Computed band gaps for crystals of space group P-6m2

Calculations with HSEsol in the unnamed code gave the band gaps of 9 crystals of space group P-6m2, which are collected in the table below. The crystal structures had been relaxed with PBEsol before these calculations were made. The mean atomic mass did not come from the calculations. It was obtained directly from the formula of each crystal.

| crystal | mean atomic mass (u) | band gap (eV) |
|---|---|---|
| Sc3AlN4 | 27.23 | 2.08 |
| Na2LiCuS2 | 30.10 | 1.83 |
| Na2LiCuTe2 | 61.94 | 1.82 |
| Na2LiCuSe2 | 45.73 | 1.47 |
| GdYN2 | 68.54 | 1.03 |
| TiTa3N4 | 80.84 | 0.00 |
| MnMoN2 | 44.73 | 0.00 |
| VTl2CS | 100.75 | 0.00 |
| TiW3N4 | 81.93 | 0.00 |

A smaller band gap was usually found in the crystals whose mean atomic mass was higher. Compared with MnMoN2, GdYN2 had a higher mean atomic mass, 68.54 u against 44.73 u, and yet a larger band gap, 1.03 eV against 0.00 eV, contrary to the tendency.

Along the series Na2LiCuS2 1.83 eV, Na2LiCuSe2 1.47 eV, Na2LiCuTe2 1.82 eV, steps down the group did not all move the band gap in the same direction. A mean band gap of 1.71 eV was found for the 3 crystals that contain sodium, against 0.52 eV for the rest.